Using UPET 0.3.1 and PET-OMat-S, we obtained the shear modulus, formation energy, elastic constant C11 and elastic constant C44 of 11 crystals of four elements, listed in the table that follows.

```
crystal	structure	shear modulus (GPa)	formation energy (eV/atom)	C11 (GPa)	C44 (GPa)
ZrHfCN	P4/mmm	166.23	-1.43	449.8	148
TiAlCoRh	P4mm	68.00	-0.74	239.2	85
MgCd2Se2S	P-3m1	33.68	-0.73	112.3	33
HgPb2Te2Se	I4/mmm	16.98	-0.27	44.1	12
CrMoCN	P-6m2	213.05	-0.27	552.7	230
TiAl2W3C2	P3m1	100.84	-0.26	299.3	118
TiNiBi2Te6	R3	12.18	-0.20	66.8	12
Cu2SiSnP4	I-4	22.44	-0.08	94.4	31
In8Co2AgAu	P422	15.45	0.01	92.2	11
Ga4Sb2PN	R3m	11.42	0.03	61.7	26
Si3Ge3PbC	R3m	29.40	0.37	117.9	32
```

Crystals with a higher shear modulus tend to have a higher elastic constant C11 as well, though not necessarily without exceptions. One departure concerns HgPb2Te2Se and TiNiBi2Te6. With 16.98 GPa, HgPb2Te2Se has a higher shear modulus than TiNiBi2Te6 with 12.18 GPa, but its elastic constant C11 is lower: 44.1 GPa compared with 66.8 GPa. CrMoCN has the highest shear modulus in the table, at 213.05 GPa, and Ga4Sb2PN has the lowest shear modulus, at 11.42 GPa. The 4 crystals that contain carbon have a mean shear modulus of 127.38 GPa, compared with 25.74 GPa for the rest.